Here are 10 films with (001) faces. For each one we give the mean nearest-neighbour distance and density of states near the Fermi level, calculated with PBEsol in VASP.

```
crystal        crystal structure                     film  mean nearest-neighbour distance (Å)  DOS within 0.2 eV of the Fermi level (states/eV per atom)
AlCu(001)                      –   7 Å, Al at the surface                                 2.53                                                        0.5
W(001)                     Pm-3n                    8.2 Å                                 2.52                                                        0.8
VNiPt(001)                     –   8 Å, Pt at the surface                                 2.45                                                        1.1
Mn3Fe2O5(001)                  –  11 Å, Fe at the surface                                 2.07                                                        0.8
Cd2Sn(001)                     –   7 Å, Cd at the surface                                 3.15                                                        0.5
GaIn2(001)                I4/mmm                   12.6 Å                                 3.08                                                        0.4
MgNiTe4(001)              P2_1/c                    6.7 Å                                 2.59                                                        0.3
NaNiSe2(001)                C2/c                    4.9 Å                                 2.39                                                        0.7
Ni2AuSn(001)                Cmcm                    6.4 Å                                 2.58                                                        0.7
Li(001)                      fcc                   12.9 Å                                 3.04                                                        0.5
```

In most cases a higher density of states near the Fermi level goes with a smaller mean nearest-neighbour distance. The tendency does not always hold. For Cd2Sn(001) the density of states near the Fermi level is 0.5 states/eV per atom, for MgNiTe4(001) it is 0.3 states/eV per atom. The mean nearest-neighbour distance of Cd2Sn(001) is 3.15 Å, which is larger than the 2.59 Å of MgNiTe4(001). W(001) and NaNiSe2(001) are another exception. W(001) has the higher density of states near the Fermi level (0.8 states/eV per atom against 0.7 states/eV per atom). Yet its mean nearest-neighbour distance is larger: 2.52 Å against 2.39 Å. Cd2Sn(001) has the largest mean nearest-neighbour distance in the table, at 3.15 Å. Mn3Fe2O5(001) has the smallest mean nearest-neighbour distance, at 2.07 Å.